Here are 15 crystals that contain mercury. We calculated their elastic constant C44 and elastic constant C13 with Stillinger-Weber, using LAMMPS 22 Jul 2025. The mean atomic mass is just the formula, worked out. No calculation needed. A caveat. Not all of these crystals may be makeable. This kind of calculation does not say. Some are known only on paper.

| crystal | structure | mean atomic mass (u) | C44 (GPa) | C13 (GPa) |
|---|---|---|---|---|
| HgTe | wurtzite | 164.09 | 13.02 | 30.61 |
| Hg4Te3Se | R3m | 158.02 | 13.72 | 31.89 |
| Hg2TeSe | P-4m2 | 151.94 | 19.79 | 38.62 |
| Hg8Te4Se3S | P3m1 | 149.01 | 14.99 | 34.61 |
| ZnCd2Hg3Te6 | P3m1 | 138.13 | 14.32 | 30.26 |
| Hg6TeSe3S2 | P3m1 | 136.01 | 17.28 | 39.38 |
| Hg6Se5S | P3m1 | 135.87 | 17.68 | 38.22 |
| HgZnTe2 | P6_3mc | 130.29 | 13.70 | 32.90 |
| HgZnTe2 | P3m1 | 130.29 | 13.67 | 32.91 |
| Cd2Hg5Se7 | R3m | 127.18 | 19.67 | 34.78 |
| Hg6SeS5 | P-4m2 | 120.23 | 28.03 | 53.68 |
| Zn3Cd2HgTe6 | P3m1 | 115.60 | 15.74 | 31.50 |
| Cd3HgSeS3 | P3m1 | 89.12 | 31.24 | 34.84 |
| Zn5HgTeSe5 | P3m1 | 87.50 | 22.64 | 42.94 |
| Zn3HgS4 | P3m1 | 65.62 | 21.17 | 63.54 |

Put the elastic constant C44 next to the elastic constant C13. Mostly, when one goes up, so does the other. Here's an exception. The elastic constant C44 of ZnCd2Hg3Te6, 14.32 GPa, is higher than the 13.67 GPa of HgZnTe2 (P3m1). Even so, the elastic constant C13 of ZnCd2Hg3Te6 is lower: 30.26 GPa, where HgZnTe2 (P3m1) has 32.91 GPa. Here's another one. Cd3HgSeS3 has the higher elastic constant C44, 31.24 GPa against 17.28 GPa for Hg6TeSe3S2. But its elastic constant C13 is lower: 34.84 GPa against 39.38 GPa.